Here we look at 13 point defects in crystals that contain silicon. For each one, r2SCAN calculations in VASP gave the density of states near the Fermi level, change in volume per atom and distance to the site's neighbours shown in the table.

| crystal | crystal structure | defect | DOS within 0.4 eV of the Fermi level (states/eV per atom) | change in volume (%) | mean distance to neighbours (Å) |
|---|---|---|---|---|---|
| Si6GeC5 | Pmm2 | 20% B | 0.052 | 3.445 | 2.027 |
| Si3GeC2 | Imm2 | 10% P | 0.105 | 4.630 | 2.252 |
| Si3Pb3N8 | C2 | 12.5% S | 0.180 | 11.029 | 2.256 |
| Si3C | P3m1 | 25% P | 0.148 | 9.012 | 2.373 |
| Si2GeC | P3m1 | Sb-doped, cell of 36 atoms | 0.192 | 1.920 | 2.463 |
| Pt4SiGe | Cmmm | Sb-doped, cell of 24 atoms | 0.247 | 2.463 | 2.633 |
| Ni4Pt3SiGe3 | P3m1 | 16.7% Sb | 0.422 | 3.164 | 2.634 |
| PdPt3Si2Ge2 | Pm | 12.5% Ga | 0.239 | -0.258 | 2.654 |
| ZrTi2PdSi4 | Pm | 6.25% Ge | 0.458 | 0.715 | 2.660 |
| HfSi | Pnma | 25% Nb | 0.341 | -2.481 | 2.700 |
| Zr2HfTiSi4 | Pm | 12.5% Nb | 0.319 | -0.983 | 2.728 |
| TaWMo2Si8 | Pmmm | 12.5% In | 0.286 | 5.878 | 2.782 |
| Sc5Si3 | P6_3/mcm | Zr-doped, cell of 32 atoms | 0.596 | -0.318 | 3.235 |

Zr-doped Sc5Si3 has the highest density of states near the Fermi level, 0.596 states/eV per atom, and Si6GeC5 with 20% B the lowest, 0.052 states/eV per atom. Where the distance to the site's neighbours is larger, the density of states near the Fermi level is usually higher too. One pair that goes against it is TaWMo2Si8 with 12.5% In (distance to the site's neighbours 2.782 Å, density of states near the Fermi level 0.286 states/eV per atom) and Ni4Pt3SiGe3 with 16.7% Sb (distance to the site's neighbours 2.634 Å, density of states near the Fermi level 0.422 states/eV per atom). TaWMo2Si8 with 12.5% In has the larger distance to the site's neighbours, yet its density of states near the Fermi level is lower. Compare PdPt3Si2Ge2 with 12.5% Ga and ZrTi2PdSi4 with 6.25% Ge: the distance to the site's neighbours is almost equal (2.654 Å against 2.660 Å), while the density of states near the Fermi level is 0.239 states/eV per atom against 0.458 states/eV per atom. The 4 crystals that contain carbon have a mean density of states near the Fermi level of 0.124 states/eV per atom, the others one of 0.343 states/eV per atom.